Calculations with LDA in Quantum ESPRESSO give the density, mean nearest-neighbour distance and formation energy of the 10 crystals that contain niobium listed here.

```
crystal	structure	density (g/cm³)	mean nearest-neighbour distance (Å)	formation energy (eV/atom)
NbIrRu2	P4/mmm	14.315	2.7128	-0.3317
NbMo	Cmm2	9.817	2.7039	-0.0701
TaNbW2Mo2	Amm2	14.623	2.6976	-0.0789
Nb3Si	Pm-3n	8.017	2.5881	-0.4097
Li2NbSe2	P-4m2	4.488	2.5149	-0.5970
Ti3NbSi8	Amm2	4.630	2.4677	-0.6352
Hf2TiNb3N6	P3m1	10.212	2.1706	-1.8032
Ti3NbN4	R-3m	6.456	2.0979	-2.0048
Nb2Cr2CN	P4mm	8.027	2.0274	-0.7145
NaLiTaNbO6	R3	6.069	1.9601	-2.8918
```

Among these crystals, the formation energy is highest for NbMo and lowest for NaLiTaNbO6, at −0.0701 eV/atom and −2.8918 eV/atom respectively. On the whole, the formation energy and the mean nearest-neighbour distance rise together: where the formation energy is higher, the mean nearest-neighbour distance is mostly larger too. NbMo and NbIrRu2 go against this tendency. The formation energy of NbMo is higher (−0.0701 eV/atom against −0.3317 eV/atom), while its mean nearest-neighbour distance is smaller: 2.7039 Å against 2.7128 Å.